Results for crystals that contain oxygen: transverse speed of sound, shear modulus and minimum optical phonon frequency

For 19 crystals that contain oxygen, the transverse speed of sound, shear modulus and minimum optical phonon frequency were calculated with SevenNet-0, using SevenNet. The results are given in the table below.

```
crystal              transverse speed of sound (km/s)  shear modulus (GPa)  min. optical phonon at Γ (cm⁻¹)
K2TaSbO6 (Fm-3m)                                4.174               105.87                            130.5
Zn2SiSnO6 (P2_1/c)                              3.880                93.86                             28.2
Zn2SiSnO6 (R3)                                  3.875                91.35                            104.1
ScAlO3 (Imma)                                   4.622                86.89                            -88.3
Mg2HfSnO6 (R3)                                  3.544                79.20                            159.3
Os2Sb2O7 (Fd-3m)                                2.765                69.75                           -181.3
Li2Ta2PbO7 (I4/mmm)                             2.960                68.36                            -51.2
LaTiAl2O6 (P-3m1)                               3.548                60.92                             95.8
HfRuSn2O6 (C2/m)                                2.712                56.99                             66.9
Zn2Al2O5 (P6_3/mmc)                             3.421                54.05                             40.3
Ta2CO (P-6m2)                                   1.924                53.11                           -268.2
ScAlCu2O4 (P312)                                3.358                52.96                             43.7
Zr2NO (R-3m)                                    2.592                48.28                            128.1
Ca3Ru2O7 (I4/mmm)                               2.848                38.50                           -145.0
Lu2NbVO8 (I-4)                                  2.212                35.42                             94.8
Zn4SiSnO8 (I-4)                                 2.514                31.08                             78.6
LaYCu2O4 (C2/m)                                 2.238                25.58                             76.5
Li2Pt4BiAsO8 (P4mm)                             1.572                23.37                             54.0
La2YScO6 (P-3m1)                                1.920                18.82                           -171.9
```

The transverse speed of sound ranges from 1.572 km/s for Li2Pt4BiAsO8 to 4.622 km/s for ScAlO3. In most cases, a higher transverse speed of sound goes together with a higher shear modulus. Compare Zn2Al2O5 and Os2Sb2O7: the transverse speed of sound is higher for Zn2Al2O5 (3.421 km/s as opposed to 2.765 km/s), yet the shear modulus of Zn2Al2O5 is lower, at 54.05 GPa against 69.75 GPa. Averaged over the 4 crystals that contain aluminium, the transverse speed of sound is 3.737 km/s, compared with 2.782 km/s for the rest. For reading the phonon table: a negative frequency is an imaginary one, and its presence means that this form of the structure is not stable.